### The volume per atom and formation energy of selected crystals of space group Ibam that contain silicon, as calculated

What follows is a table of volume per atom and formation energy for 11 crystals of space group Ibam that contain silicon, computed with VASP at the PBE level. The mean atomic mass in the table is not a result of the calculations but follows directly from the chemical formula.

| crystal | volume per atom (Å³) | formation energy (eV/atom) | mean atomic mass (u) |
|---|---|---|---|
| HoCrCoSi2 | 15.2 | -0.48 | 66.41 |
| Ho2CrNi2Si5 | 15.1 | -0.69 | 63.97 |
| Ho2Ni3Si5 | 14.9 | -0.79 | 64.64 |
| Ho2Co3Si5 | 14.7 | -0.77 | 64.71 |
| Ho2Mn4Si5 | 14.6 | -0.46 | 62.73 |
| Lu2Fe2CoSi5 | 14.4 | -0.70 | 66.10 |
| Ti4Co2Si2Ge3 | 14.2 | -0.56 | 53.04 |
| V4Mn2Si5 | 13.1 | -0.39 | 41.28 |
| SrCo6Si6 | 13.0 | -0.49 | 46.90 |
| V2Cr4Si5 | 12.3 | -0.41 | 40.94 |
| Mn2Fe3Si3 | 11.6 | -0.36 | 45.21 |

Of all entries, Mn2Fe3Si3 has the highest formation energy, at -0.36 eV/atom, while Ho2Ni3Si5 has the lowest formation energy, at -0.79 eV/atom. Looking at the mean atomic mass and the formation energy side by side, one tends to fall as the other rises: a higher mean atomic mass mostly comes with a lower formation energy.

Set against Ho2CrNi2Si5, HoCrCoSi2 breaks the pattern: with 66.41 u its mean atomic mass is higher than the 63.97 u of Ho2CrNi2Si5, but with -0.48 eV/atom its formation energy is higher than the -0.69 eV/atom of Ho2CrNi2Si5. Although the mean atomic mass of HoCrCoSi2 is close to that of Lu2Fe2CoSi5, at 66.41 u compared with 66.10 u, the two crystals have clearly different formation energies, -0.48 eV/atom for HoCrCoSi2 and -0.70 eV/atom for Lu2Fe2CoSi5.

Volumes calculated with PBE tend to be slightly larger than measured, which makes the resulting densities slightly too low.